**Data on films that contain titanium: surface energy, density of states near the Fermi level, mean nearest-neighbour distance and work function**

The following data cover 8 films that contain titanium. Their surface energy, density of states near the Fermi level, mean nearest-neighbour distance and work function were calculated with r2SCAN, using VASP.

```
crystal          crystal structure    film  surface energy (J/m²)  DOS within 0.2 eV of the Fermi level (states/eV per atom)  mean nearest-neighbour distance (Å)  work function (eV)
Zr2HfTi3N6(100)               C2/m   4.7 Å                  2.815                                                       0.53                                2.095                2.96
TiMoC2(11-20)                 R-3m   6.1 Å                  3.083                                                       0.49                                2.050                4.08
TiNiSi4(101)                P4/mmm   6.3 Å                  1.442                                                       0.34                                2.353                5.00
HfTiN2(010)                   Pmmn   8.7 Å                  1.649                                                       0.41                                2.119                2.20
TiIrSi2(001)                P2_1/m  12.0 Å                  1.881                                                       0.51                                2.413                5.00
Hf2TiC3(10-10)               P-3m1  11.1 Å                  4.133                                                       0.40                                2.144                3.59
TiSi(100)                     Pnma   9.7 Å                  2.469                                                       0.50                                2.452                2.93
Hf2TiCN2(11-20)               P3m1   9.5 Å                  3.245                                                       0.35                                2.131                3.24
```

At 0.53 states/eV per atom, the density of states near the Fermi level of Zr2HfTi3N6(100) is the highest in the table. The density of states near the Fermi level of TiNiSi4(101), at 0.34 states/eV per atom, is the lowest. Judged from this table, density of states near the Fermi level and work function are not related in any obvious manner.